Below are the band gaps of 8 crystals that contain oxygen. They were calculated with LDA. The program was SIESTA. All structures had already been relaxed with PBEsol. This is a different method from the one used for the values. The mean atomic mass is not a result of the calculations. It follows from the formula of each crystal.

```
crystal,structure,band gap (eV),mean atomic mass (u)
Al4GaBi3O12,R3,2.4,49.8
Sr3LiIrO6,R-3c,0.0,50.7
SiO2,Fd-3m,6.0,20.0
SrTi2PbO6,P4/mmm,1.8,48.7
Li4TaAlO6,Amm2,3.0,27.6
GaAuO2,R-3m,0.0,74.7
Sr2TiCoO6,P4/mmm,0.0,37.8
CoPtO2,R-3m,0.0,71.5
```

Crystals with a larger band gap mostly have a lower mean atomic mass. Compare Al4GaBi3O12 with Sr2TiCoO6. The band gap is larger for Al4GaBi3O12 (2.4 eV against 0.0 eV). The mean atomic mass is higher for Al4GaBi3O12 (49.8 u against 37.8 u). This runs against the tendency.